Survey of band gaps across crystals that contain oxygen

Calculations with SCAN in VASP 6.6.1 give the band gaps of 10 crystals that contain oxygen. The table collects the results. A prior relaxation with PBEsol provided the crystal structures. The mean atomic mass depends only on the formula. It is therefore not an outcome of the calculations.

```
crystal    structure  band gap (eV)  mean atomic mass (u)
ScGa3O6           R3            3.9                  35.0
ZrTiPb2O6        R3m            3.0                  64.9
Cs2TaNbO6       Pmm2            2.3                  63.6
Gd2SeO2        P-3m1            2.1                  85.1
ZrGeO4          Cmmm            1.9                  38.0
Bi2SeO2       I4/mmm            0.7                 105.8
WMoO6           Pmm2            0.5                  47.0
MoO2          rutile            0.0                  42.6
ZrNbO4         P-4m2            0.0                  41.4
LiAgOs2O6        R32            0.0                  59.1
```

The table gives no sign of a clear link between the mean atomic mass and the band gap.

A caution is in order. Calculations like these do not establish that each crystal can be made, and some exist only on paper.